Calculated volume per atom, lattice parameter c and density of crystals of space group P4/nmm that contain arsenic

Listed: volume per atom, lattice parameter c and density of 6 crystals of space group P4/nmm that contain arsenic. All values were calculated with r2SCAN+SOC in the unnamed plane-wave code.

```
crystal  volume per atom (Å³)  c (Å)  density (g/cm³)
MoSiAs                   15.4   7.69             7.17
WSiAs                    15.4   7.67            10.30
TaSiAs                   16.1   7.88             9.77
NbSiAs                   16.2   7.92             6.69
ThAs2                    24.2   8.63             8.73
Lu2BiAs                  30.0  10.14             8.76
```

Crystals with a larger volume per atom mostly have a larger lattice parameter c as well. Of all entries, the lattice parameter c is largest for Lu2BiAs, at 10.14 Å, and smallest for WSiAs, at 7.67 Å.